Formation energy and maximum zone-centre phonon frequency without LO shift for a set of crystals of space group I-42d

We calculated the formation energy and maximum zone-centre phonon frequency without LO shift for 16 crystals of space group I-42d and collected the results in the table below. The method was PET-MAD-S 1.6, and the program was UPET.

| crystal | formation energy (eV/atom) | max. phonon at Γ, no LO shift (cm⁻¹) |
|---|---|---|
| ScAgSe2 | -1.13 | 269.72 |
| LiGaSe2 | -1.06 | 339.37 |
| YCuTe2 | -0.85 | 178.39 |
| CuInS2 | -0.66 | 315.98 |
| GaAuS2 | -0.46 | 352.59 |
| AlAgTe2 | -0.45 | 307.22 |
| ZnSiP2 | -0.41 | 467.18 |
| AgInTe2 | -0.38 | 159.44 |
| MgGeAs2 | -0.35 | 292.08 |
| CdSiAs2 | -0.20 | 380.42 |
| CuSiP2 | -0.18 | 445.57 |
| SiPbP2 | -0.05 | 490.30 |
| SiPbAs2 | 0.01 | 397.43 |
| SiSnP2 | 0.06 | 483.87 |
| SiSnAs2 | 0.12 | 394.35 |
| GeSnN2 | 0.31 | 803.38 |

As a rule, a higher formation energy went along with a higher maximum zone-centre phonon frequency without LO shift in this table. The rule was a tendency, and it had exceptions. The trend did not hold for every pair. AgInTe2 had the higher formation energy (-0.38 eV/atom against -1.06 eV/atom), yet its maximum zone-centre phonon frequency without LO shift (159.44 cm⁻¹) was lower than that of LiGaSe2 (339.37 cm⁻¹). Looking down the formation energy column, we found the largest value for GeSnN2 (0.31 eV/atom) and the smallest for ScAgSe2 (-1.13 eV/atom).